VASP 6.6.1 calculations at the AM05 level supplied the maximum atomic spin moment and density of states near the Fermi level of the 8 point defects in crystals that contain manganese collected here. These calculations start from structures that had already been relaxed with r2SCAN.

| crystal | crystal structure | defect | max. spin moment of an atom (μB) | DOS within 0.4 eV of the Fermi level (states/eV per atom) |
|---|---|---|---|---|
| MnPt5P | P4/mmm | N interstitial, cell of 29 atoms | 3.87 | 0.427 |
| MnNiSb | half-Heusler | Sb vacancy, cell of 23 atoms | 3.72 | 0.419 |
| MnFeNi3Pd3 | Pmmm | 16.7% Li | 3.71 | 0.732 |
| MnCo2Sn | Heusler | Bi-doped, cell of 32 atoms | 3.20 | 0.485 |
| MnCo2Si | Heusler | As-doped, cell of 32 atoms | 3.00 | 0.426 |
| MnAlGe | P4/nmm | Sn-doped, cell of 24 atoms | 2.18 | 0.528 |
| Mn2ZnO6 | P-31m | Mn vacancy, cell of 26 atoms | 2.09 | 0.421 |
| Mn3Al10 | P6_3/mmc | Re-doped, cell of 26 atoms | 1.20 | 0.521 |

Set against each other, the densities of states near the Fermi level and maximum atomic spin moments of these crystals scatter without a clear pattern. No other crystal in the table reaches the density of states near the Fermi level of MnFeNi3Pd3 with 16.7% Li, 0.732 states/eV per atom, and none falls below that of the Sb vacancy in MnNiSb, 0.419 states/eV per atom. Similar densities of states near the Fermi level, 0.427 states/eV per atom for the N interstitial in MnPt5P and 0.421 states/eV per atom for the Mn vacancy in Mn2ZnO6, go here with clearly different maximum atomic spin moments, 3.87 μB and 2.09 μB.